## Crystals of space group R3m compared by density and volume per atom

Using CP2K and LDA, the density and volume per atom were calculated for 18 crystals of space group R3m, as listed in the table below. The mean atomic mass needs no calculation, since the formula alone fixes it.

```
crystal,mean atomic mass (u),density (g/cm³),volume per atom (Å³)
InSbTeSe2,104.42,6.5,26.56
Sc2TeSeS,65.71,4.6,23.79
ScSbTe2S,90.80,5.8,26.12
VSiBC,25.46,4.7,8.94
Al3Ga2Sb2P3,55.68,4.0,23.01
In2GeTe4,116.10,6.8,28.47
YAsTeSe,92.60,6.0,25.84
Al2Ga3Sb2N3,54.87,5.5,16.51
Sn4TeSeS6,72.81,5.0,23.96
GaInTeSe,97.78,5.6,28.78
In4TeSeS2,91.25,5.4,27.91
ZnSnPbS4,74.22,5.1,23.99
HgGeSb2,129.19,6.9,30.92
Si2GeC2,30.56,4.2,12.07
AlBSb2,70.33,5.1,22.76
Mg2Zn3Se5,63.96,4.5,23.36
MgZn4CdS6,49.22,4.1,20.16
GaAlSb2,85.06,5.0,28.09
```

Looking at the volume per atom, VSiBC is at the low end of the table with 8.94 Å³ and HgGeSb2 at the high end with 30.92 Å³. As a rule, the volume per atom and the mean atomic mass go up together here, though not in every case.

It does not hold for GaAlSb2 and YAsTeSe. Here the crystal with the larger volume per atom, GaAlSb2 (28.09 Å³ against 25.84 Å³), is also the one whose mean atomic mass is lower (85.06 u against 92.60 u). Splitting the table helps here: 4 crystals contain indium, with a mean volume per atom of 27.93 Å³, against 22.11 Å³ for the others.